Crystals that contain titanium and their calculated elastic constant C44, minimum optical phonon frequency, formation energy and density

This table gathers calculated values of the elastic constant C44, minimum optical phonon frequency, formation energy and density for 16 crystals that contain titanium. All of them come from MACE-MPA-0 calculations run in MACE.

```
crystal	structure	C44 (GPa)	min. optical phonon at Γ (cm⁻¹)	formation energy (eV/atom)	density (g/cm³)
ZrTi2Pb3O9	P-3m1	54.2	-127.84	-2.476	7.8
TiTaIr4	F-43m	112.5	-90.64	-0.316	17.3
BaSrTiSnO6	F-43m	95.3	-65.71	-2.795	6.1
Mg2TiGeSe6	R3	7.4	33.21	-0.777	4.6
Ti3Ta2CuRh4	P4mm	70.6	43.96	-0.509	10.7
TiCu2	P6/mmm	28.7	44.50	-0.113	7.1
TiHgPt2	Heusler	22.9	53.20	-0.410	15.4
Ti3Ir3Si2Ge	P-6	105.0	68.08	-0.876	10.6
TiAlNi	P3m1	29.2	81.52	-0.237	5.3
TiTa2Ru3	P-3m1	25.7	102.20	-0.467	12.8
ZrTi3VN5	I4mm	102.0	103.11	-1.577	5.8
Ti2ZnPt	P4mm	88.2	120.60	-0.521	9.5
TiFeNiPt	P4mm	74.5	125.22	-0.403	10.8
TiZn2Ni	Heusler	101.2	130.14	-0.222	7.3
Ti6SiGe2	P-62m	107.7	135.71	-0.666	5.3
TiNbC	R3m	1.4	181.96	-0.584	6.2
```

Looking at the elastic constant C44 column, TiTaIr4 stands at the top with 112.5 GPa, whereas TiNbC, at 1.4 GPa, has the lowest elastic constant C44 of the table. Within this set of crystals, the elastic constant C44 does not depend on the formation energy in any evident manner. For TiHgPt2 and TiFeNiPt, the formation energy is almost equal, at -0.410 eV/atom and -0.403 eV/atom, whereas the elastic constant C44 is clearly different, at 22.9 GPa and 74.5 GPa. Frequencies in the table that carry a negative sign are imaginary frequencies, and their presence shows that this form of the structure is not stable. Whether every crystal listed here can actually be made is not something these calculations reveal, and some are known only as hypothetical structures.